### Crystals that contain gallium, computed densities of states near the Fermi level

Calculations with LDA in SIESTA were carried out for 12 crystals that contain gallium. The table gives the resulting densities of states near the Fermi level. Structural relaxation was carried out separately, with PBE, before the present calculations. The column for mean atomic mass requires no calculation of the kind described above. It is determined by the formula.

```
crystal            mean atomic mass (u)  DOS within 0.2 eV of the Fermi level (states/eV per atom)
Ga4BiSb3 (P-43m)                  106.6                                                       0.02
GaAuSe2 (I-42m)                   106.2                                                       0.18
AlGaAsN (R3m)                      46.4                                                       0.16
SrZrGa2Ag2 (Imm2)                  89.0                                                       0.69
CaZrGa2Pb2 (Amm2)                 114.2                                                       0.55
GaPbO2 (P6_3/mmc)                  77.2                                                       0.45
Zn4GaNi5 (P4/m)                    62.5                                                       0.53
Mg4GaNi5 (P4/m)                    46.0                                                       0.60
AlGaIn3Sb3N2 (Cm)                  83.4                                                       0.19
GaC6 (P6/mmm)                      20.3                                                       0.28
GaSe (NiAs type)                   74.3                                                       0.32
AlGa (P-3m1)                       48.4                                                       0.40
```

The table does not suggest any clear connection between the density of states near the Fermi level and the mean atomic mass. The highest density of states near the Fermi level in the table belongs to SrZrGa2Ag2, at 0.69 states/eV per atom. The lowest belongs to Ga4BiSb3, at 0.02 states/eV per atom.